### Films with (11-20) faces with their computed density of states near the Fermi level, mean nearest-neighbour distance and surface energy

Listed are 11 films with (11-20) faces together with their density of states near the Fermi level, mean nearest-neighbour distance and surface energy. The numbers come from calculations with PBEsol, run in GPAW.

\begin{tabular}{lrrrrr}
\hline
crystal & crystal structure & film & DOS within 0.2 eV of the Fermi level (states/eV per atom) & mean nearest-neighbour distance (Å) & surface energy (J/m²) \\
\hline
Ti2Sn(11-20) & P6\_3/mmc & 4.7 Å & 1.317 & 2.7441 & 1.46 \\
MnCoGe(11-20) & P6\_3/mmc & 8.0 Å & 0.883 & 2.3904 & 1.95 \\
CrFeTeSe(11-20) & P3m1 & 7.7 Å & 0.802 & 2.4334 & 0.75 \\
TaNbN(11-20) & P3m1 & 4.6 Å & 0.769 & 2.0557 & 2.92 \\
WP(11-20) & WC type & 9.6 Å & 0.727 & 2.4222 & 2.66 \\
SrAlGa(11-20) & P-6m2 & 4.4 Å & 0.610 & 2.7155 & 0.94 \\
ZrWC2(11-20) & P-6m2 & 7.6 Å & 0.520 & 2.1095 & 2.74 \\
SrSi2(11-20) & R-3m & 7.8 Å & 0.493 & 2.5648 & 0.98 \\
AlCu(11-20) & WC type & 4.1 Å & 0.438 & 2.4489 & 1.43 \\
NbAlN2(11-20) & R-3m & 7.2 Å & 0.381 & 2.0171 & 3.04 \\
YAl2Ge2(11-20) & P-3m1 & 6.4 Å & 0.318 & 2.6153 & 1.05 \\
\hline
\end{tabular}

The highest surface energy in the table belongs to NbAlN2(11-20), at 3.04 J/m². At the other end, CrFeTeSe(11-20) has the lowest surface energy, at 0.75 J/m². Crystals with a higher surface energy tend to have a smaller mean nearest-neighbour distance, though the trend has exceptions. Ti2Sn(11-20) runs against this trend. Its surface energy is higher than that of CrFeTeSe(11-20) (1.46 J/m² against 0.75 J/m²), yet its mean nearest-neighbour distance is larger (2.7441 Å against 2.4334 Å).